For 7 crystals of space group P-43m that contain phosphorus, the table gives the volume per atom and band gap. These values come from calculations with PBE, carried out in the unnamed code. Unlike the other columns, the mean atomic mass needs no calculation beyond the chemical formula.

\begin{tabular}{lrrr}
\hline
crystal & volume per atom (Å³) & band gap (eV) & mean atomic mass (u) \\
\hline
Ga4P & 21.0 & 0.00 & 62 \\
GaIn3P4 & 25.0 & 0.62 & 67 \\
SbP3S4 & 31.6 & 0.00 & 43 \\
Al3BP4 & 18.4 & 1.04 & 27 \\
MoB3P4 & 14.1 & 0.00 & 32 \\
Ga3InP4 & 22.2 & 1.05 & 56 \\
Ba3CrP4 & 55.7 & 0.81 & 73 \\
\hline
\end{tabular}

As a rule, though not a strict one, the crystals with a higher mean atomic mass are also those with a larger volume per atom. One exception is Ga4P compared with SbP3S4. Although the mean atomic mass of Ga4P is higher, at 62 u against 43 u, its volume per atom of 21.0 Å³ is smaller than the 31.6 Å³ of SbP3S4. No crystal in the table exceeds Ba3CrP4 in volume per atom, which reaches 55.7 Å³ there, and none falls below MoB3P4, at 14.1 Å³. With PBE, the calculated band gaps tend to come out smaller than the measured values. PBE usually gives volumes slightly larger than measured, and so densities that are slightly too low.